**A look at density of states near the Fermi level, work function and surface energy across films that contain nitrogen**

We calculated density of states near the Fermi level, work function and surface energy for 14 films that contain nitrogen with PBEsol, using VASP 6.6.1, and put the results in the table below.

<table>
<tr><th>crystal</th><th>crystal structure</th><th>film</th><th>DOS within 0.2 eV of the Fermi level (states/eV per atom)</th><th>work function (eV)</th><th>surface energy (J/m²)</th></tr>
<tr><td>VN(11-20)</td><td>WC type</td><td>4.1 Å</td><td>1.013</td><td>4.056</td><td>3.7</td></tr>
<tr><td>Ta2WCN2(010)</td><td>Amm2</td><td>5.8 Å</td><td>0.512</td><td>4.490</td><td>3.6</td></tr>
<tr><td>ZrTi2CN2(11-20)</td><td>P3m1</td><td>4.6 Å</td><td>0.364</td><td>3.464</td><td>3.2</td></tr>
<tr><td>Hf2Ti3N5(001)</td><td>Immm</td><td>15.3 Å</td><td>0.494</td><td>3.622</td><td>3.2</td></tr>
<tr><td>NbVN2(11-20)</td><td>P-6m2</td><td>8.6 Å</td><td>0.569</td><td>4.005</td><td>2.8</td></tr>
<tr><td>Ti8CN3(100)</td><td>Cmmm</td><td>7.0 Å</td><td>0.979</td><td>3.525</td><td>2.6</td></tr>
<tr><td>TiMoN2(10-10)</td><td>P-3m1</td><td>7.4 Å</td><td>0.577</td><td>4.307</td><td>2.3</td></tr>
<tr><td>Zr4CN(010)</td><td>Cmmm</td><td>3.8 Å</td><td>0.976</td><td>3.488</td><td>2.1</td></tr>
<tr><td>Hf5C2N3(110)</td><td>I4/mmm</td><td>6.8 Å</td><td>0.232</td><td>2.736</td><td>1.8</td></tr>
<tr><td>Zr3HfNbN5(010)</td><td>Imm2</td><td>9.0 Å</td><td>0.310</td><td>2.414</td><td>1.6</td></tr>
<tr><td>TaNb2CN2(010)</td><td>Imm2</td><td>8.8 Å</td><td>0.431</td><td>3.259</td><td>1.6</td></tr>
<tr><td>AlWN2(11-20)</td><td>P3m1</td><td>7.4 Å</td><td>0.178</td><td>3.683</td><td>1.5</td></tr>
<tr><td>ZrTi3N4(110)</td><td>P4/mmm</td><td>10.8 Å</td><td>0.415</td><td>2.711</td><td>1.4</td></tr>
<tr><td>Ba3NaN(11-20)</td><td>P6_3/mmc</td><td>12.5 Å</td><td>0.820</td><td>2.569</td><td>0.3</td></tr>
</table>

There's a general trend here: the higher the surface energy, the larger the work function, more or less. It doesn't hold for ZrTi2CN2(11-20) compared with AlWN2(11-20). Its surface energy is higher (3.2 J/m² against 1.5 J/m²), yet its work function, at 3.464 eV, is smaller than that of AlWN2(11-20), at 3.683 eV. The largest work function in the table belongs to Ta2WCN2(010), at 4.490 eV, and the smallest to Zr3HfNbN5(010), at 2.414 eV.